### Results for crystals of space group P-4m2: effective electron mass, volume per atom, density and formation energy

We calculated the effective electron mass, volume per atom, density and formation energy of 9 crystals of space group P-4m2 with r2SCAN. The runs were done in VASP 6.6.1. The table below collects the results.

```
crystal         electron mass (mₑ)  volume per atom (Å³)  density (g/cm³)  formation energy (eV/atom)
LaTaO4                        0.85                 12.54             8.47                     -3.2048
Cs3RbAg2Bi2F12                0.74                 20.29             5.51                     -2.4870
CsRb3Ag2Bi2F12                0.73                 19.94             5.21                     -2.4637
Cs2K3CuTeO2                   0.56                 32.93             3.40                     -1.1865
Ba2HI2F                       0.53                 29.12             5.21                     -2.4103
Si14GeC                       0.31                 18.75             2.65                      0.0783
ZrGeO4                        0.30                 10.67             5.91                     -2.5363
HfGeO4                        0.29                 10.45             8.34                     -2.6069
CdZnS2                        0.17                 22.39             4.49                     -0.8704
```

The density spans from 2.65 g/cm³ for Si14GeC to 8.47 g/cm³ for LaTaO4. We observe an inverse trend between the density and the formation energy. Exceptions may occur. CdZnS2 and Cs2K3CuTeO2 form an exception. CdZnS2 leads in density, with 4.49 g/cm³ against 3.40 g/cm³. Its formation energy is higher nonetheless, with -0.8704 eV/atom against -1.1865 eV/atom. The 4 crystals that contain oxygen have a mean density of 6.53 g/cm³. The remaining crystals average 4.61 g/cm³.